Table of crystals with the cubic Laves structure with density and mean nearest-neighbour distance

We calculate density and mean nearest-neighbour distance for 9 crystals with the cubic Laves structure with PBEsol, running ABINIT, and list the results below. The mean atomic mass follows from the formula of each crystal and is no output of the calculations.

| crystal | density (g/cm³) | mean nearest-neighbour distance (Å) | mean atomic mass (u) |
|---|---|---|---|
| HfW2 | 16.89 | 2.8211 | 182.1 |
| CaPt2 | 13.02 | 2.8414 | 143.4 |
| HfMo2 | 11.67 | 2.8035 | 123.5 |
| V2W | 11.44 | 2.5883 | 95.2 |
| TaNb2 | 11.21 | 2.8326 | 122.3 |
| LaRh2 | 10.52 | 2.8337 | 114.9 |
| Cu2Ag | 9.82 | 2.5519 | 78.3 |
| InCu2 | 9.27 | 2.6265 | 80.6 |
| ZrMo2 | 8.80 | 2.8165 | 94.4 |

CaPt2 has the largest mean nearest-neighbour distance in the table, at 2.8414 Å, and Cu2Ag the smallest, at 2.5519 Å. We see a general tendency for a higher mean atomic mass to go with a larger mean nearest-neighbour distance. Compare HfW2 with LaRh2: the mean atomic mass of HfW2 is higher (182.1 u against 114.9 u), and still its mean nearest-neighbour distance is smaller, at 2.8211 Å against 2.8337 Å.